## Results for crystals that contain thallium: effective hole mass, band gap and mean nearest-neighbour distance

We computed the effective hole mass, band gap and mean nearest-neighbour distance of 17 crystals that contain thallium at the r2SCAN level in VASP, and the table gathers the values.

```
crystal             hole mass (mₑ)  band gap (eV)  mean nearest-neighbour distance (Å)
TlCuO (P4_322)                 1.8            0.7                                2.069
MnTl4SnF12 (R-3m)              2.1            2.8                                2.141
TaTlO3 (Fd-3m)                 0.8            0.6                                2.149
Tl3SeO4F (I4/mcm)              0.9            3.3                                2.162
TaTl3O4 (I-43m)                1.5            2.8                                2.219
LuTlO2 (R-3m)                  0.6            1.4                                2.415
TlAu3S2 (C2/m)                 0.7            0.9                                2.451
CsTlF3 (Fm-3m)                 1.0            2.5                                2.462
Tl3AsSe3 (R3m)                 0.4            1.0                                2.733
Tl3BiSe3 (R3m)                 0.4            1.2                                2.878
NaTlCl3 (Fm-3m)                0.6            1.1                                2.891
CsRbTl2Cl6 (F-43m)             0.6            1.2                                2.907
CsTlCl3 (Fm-3m)                0.6            1.2                                2.912
KTl2Bi3S6 (C2/m)               0.5            1.1                                2.931
TlGeI3 (Cmcm)                  0.4            1.9                                3.104
TlBr (Cmcm)                    0.5            2.5                                3.135
LaTlTe2 (R-3m)                 0.3            1.4                                3.312
```

LaTlTe2 has the largest mean nearest-neighbour distance in the table, at 3.312 Å, and TlCuO has the smallest mean nearest-neighbour distance, at 2.069 Å. Crystals with a larger mean nearest-neighbour distance mostly show a smaller effective hole mass, although not every pair need follow this. The trend does not hold for CsTlCl3 and Tl3AsSe3. Although the mean nearest-neighbour distance of CsTlCl3 is larger (2.912 Å versus 2.733 Å), its effective hole mass (0.6 mₑ) is larger than that of Tl3AsSe3 (0.4 mₑ). The tendency also fails for KTl2Bi3S6 compared with Tl3BiSe3. The mean nearest-neighbour distance of KTl2Bi3S6 is larger (2.931 Å against 2.878 Å), and yet its effective hole mass is larger than that of Tl3BiSe3 (0.5 mₑ against 0.4 mₑ). Although their mean nearest-neighbour distance is nearly identical, 2.141 Å for MnTl4SnF12 and 2.149 Å for TaTlO3, the two differ clearly in effective hole mass, with 2.1 mₑ and 0.8 mₑ.